## Point defects in crystals that contain tellurium: distance to the site's neighbours and change in volume per atom

Here you find 16 point defects in crystals that contain tellurium with their distance to the site's neighbours and change in volume per atom, all calculated with PBE+D3(BJ) using VASP 6.6.1.

```
crystal      crystal structure                                               defect  mean distance to neighbours (Å)  change in volume (%)
InSbTe3                    R3m                                             4.76% Br                           3.0619                 0.657
BiSbTe3                     Cm                                             5.56% As                           2.7702                -2.219
Ga4Te3Se                  P3m1                                             6.25% Cd                           2.7159                 0.717
ZrTe2                CdI2 type  12.5% Br, −0.75% biaxial strain in the (0001) plane                           2.7960                 0.481
BiSb3Te4Se2                 Cm                           Ge-doped, cell of 30 atoms                           2.9675                -1.421
MnBi2Te4                  R-3m                           Br-doped, cell of 28 atoms                           2.9124                -0.400
Bi2Sb2Te5Se                R3m                                               25% Pb                           3.1714                -0.948
Sb4Te5Se                  P2/m                           As-doped, cell of 40 atoms                           2.9400                -0.979
GaIn3Te2Se2               P3m1                           Hg-doped, cell of 32 atoms                           2.8281                -1.097
IrTe2                CdI2 type                                               25% Nb                           2.7884                 3.612
W2TeS3                   P-3m1                                               25% In                           2.5840                 5.190
GaIn3TeSe3                P3m1                           Si-doped, cell of 32 atoms                           2.6122                -1.657
Zr2Hf3Te5S5               P3m1                                              6.67% I                           2.9561                 0.192
ZrHf2Te2Se4               C2/m                                             12.5% Sb                           2.8836                -0.640
ScSbTe2Se                  R3m                                               25% Cl                           2.7077                -1.046
BiTeCl                  P6_3mc                            O-doped, cell of 24 atoms                           2.3184                -2.402
```

Sorting the table by change in volume per atom does not bring the distance to the site's neighbours values into any recognizable order.